# Calculated bulk modulus, longitudinal speed of sound, density and shear modulus of crystals that contain nickel

Here we collect the bulk modulus, longitudinal speed of sound, density and shear modulus of 15 crystals that contain nickel. The values come from calculations with PET-OMat-S, run in UPET.

```
crystal     structure  bulk modulus (GPa)  longitudinal speed of sound (km/s)  density (g/cm³)  shear modulus (GPa)
NiIr5           P-6m2                 311                                4.83             20.1                  119
Co2NiRhRu          Cm                 167                                5.41             10.5                  104
In2Ni2Cu         P3m1                 103                                4.14              8.3                   30
Ni3Sn2BiSb         Cm                  91                                3.89              9.3                   37
Fe2Ni4PdPt       Pmm2                 129                                4.72             10.9                   85
Cr2NiSe4       spinel                  76                                4.13              5.8                   18
CoNi2            C2/m                 189                                5.92              9.1                   97
NiB              Cmcm                 258                                7.45              7.2                  105
VNiAg            Imm2                 147                                4.92              8.7                   49
Fe2Ni5Pt         Pmm2                 148                                5.06             10.6                   93
Al2NiCu        P4/mmm                 137                                6.03              5.8                   56
TaCo2Ni          Pmm2                 188                                4.94             11.9                   76
Ti2NiRuSi2       R-3m                 143                                5.99              5.6                   42
FeNi2           P-6m2                 164                                5.55              8.7                   78
Mg2ZnCd2Ni       F222                  62                                3.87              6.0                   21
```

Crystals with a higher shear modulus mostly have a higher bulk modulus as well. An exception is Fe2Ni4PdPt. Its shear modulus of 85 GPa is higher than the 49 GPa of VNiAg. Its bulk modulus of 129 GPa is lower than the 147 GPa of VNiAg. Fe2Ni5Pt likewise goes against the tendency when set beside TaCo2Ni. Its shear modulus of 93 GPa exceeds the 76 GPa of TaCo2Ni. However, the bulk modulus of Fe2Ni5Pt is lower: 148 GPa, against 188 GPa for TaCo2Ni. In this table, the bulk modulus of NiIr5 is the highest, at 311 GPa. That of Mg2ZnCd2Ni is the lowest, at 62 GPa.

Not all of these crystals may be possible to make. The calculations do not settle this, and some exist only on paper.